Table of volume per atom, Grüneisen parameter and linear thermal expansion coefficient at 300 K for crystals with the bcc structure

For 6 crystals with the bcc structure I calculated the volume per atom, Grüneisen parameter and linear thermal expansion coefficient at 300 K with PET-OMAD-S, running the calculations in UPET. The results are in the table that follows.

```
crystal,volume per atom (Å³),Grüneisen parameter at 300 K,linear thermal expansion at 300 K (×10⁻⁶/K)
Cr,11.1,1.92,8.6
Mo,15.3,1.70,5.5
W,15.7,1.82,5.2
Nb,17.5,1.61,8.3
Li,20.2,0.84,39.2
Sr,51.1,1.38,31.8
```

Of all the crystals here, Sr has the largest volume per atom (51.1 Å³), while Cr has the smallest (11.1 Å³). Crystals with a larger volume per atom mostly have a smaller Grüneisen parameter. Compare W with Mo. Although W has the larger volume per atom, 15.7 Å³ against 15.3 Å³, its Grüneisen parameter of 1.82 is larger than that of Mo, 1.70.